Crystals of space group P4/mmm compared by maximum atomic spin moments

The table below lists the maximum atomic spin moments of 7 crystals of space group P4/mmm, as calculated with r2SCAN in VASP 6.6.1. All structures had first been relaxed with PBE+U, and the calculations were then done on them. Note the difference in kind: the mean atomic mass comes from the formula, not from the calculations.

```
crystal     mean atomic mass (u)  max. spin moment of an atom (μB)
Sr4MnRhO8                     45                               3.0
Ca2YCr3O8                     32                               2.7
Ba2YMn3O8                     47                               4.0
Cs3FeCu2F9                    50                               4.2
Ba2ScMn3O8                    44                               4.0
CsKMnF4                       43                               4.6
YMn3Pb2O8                     57                               3.9
```

The mean atomic mass and the maximum atomic spin moment of these crystals do not appear to be related in any clear way. No crystal in the table exceeds CsKMnF4 in maximum atomic spin moment, which reaches 4.6 μB there, and none falls below Ca2YCr3O8, at 2.7 μB.

The calculations leave open whether each of these crystals can be made, and some of them have so far existed only on paper.